Calculated minimum direct gap and effective electron mass for crystals that contain oxygen

Here you will find calculated values of the minimum direct gap and effective electron mass for 15 crystals that contain oxygen. The calculations were done with PBEsol+D3(BJ) in GPAW 26.7.0. Before these calculations, all structures were relaxed with a different method, PBEsol. Unlike the other columns, the mean atomic mass was not calculated but taken from the formula of each crystal.

| crystal | structure | minimum direct gap (eV) | electron mass (mₑ) | mean atomic mass (u) |
|---|---|---|---|---|
| SiO2 | Imma | 6.5 | 0.92 | 20.0 |
| CaSO4 | I4_1/a | 6.1 | 1.17 | 22.7 |
| SiO2 | P3_221 | 6.1 | 0.83 | 20.0 |
| KClO3 | P2_1/m | 5.4 | 1.99 | 24.5 |
| NaClO3 | P2_1/m | 5.1 | 2.49 | 21.3 |
| Si2GeO6 | C2 | 4.9 | 0.52 | 25.0 |
| Li2HIO | Pnma | 4.4 | 0.40 | 31.6 |
| CdCO3 | R-3c | 3.7 | 0.58 | 34.5 |
| CaSeO4 | I4_1/a | 3.5 | 0.55 | 30.5 |
| ZnSiO3 | C2/m | 2.8 | 0.33 | 28.3 |
| AlAgO2 | P6_3/mmc | 2.6 | 0.50 | 41.7 |
| CaTeO4 | I4_1/a | 2.1 | 0.42 | 38.6 |
| GaCuO2 | P6_3/mmc | 1.7 | 0.46 | 41.3 |
| In2Ge2O7 | Fd-3m | 1.4 | 0.19 | 44.3 |
| RbAgO | P4/nmm | 0.7 | 0.64 | 69.8 |

NaClO3 has the largest effective electron mass in this set, 2.49 mₑ, while In2Ge2O7 has the smallest, 0.19 mₑ. Looking at the minimum direct gap and the effective electron mass side by side, the two tend to rise together. Li2HIO and RbAgO go against this tendency. The minimum direct gap of Li2HIO (4.4 eV) is larger than that of RbAgO (0.7 eV), yet its effective electron mass (0.40 mₑ) is smaller than the effective electron mass of RbAgO (0.64 mₑ).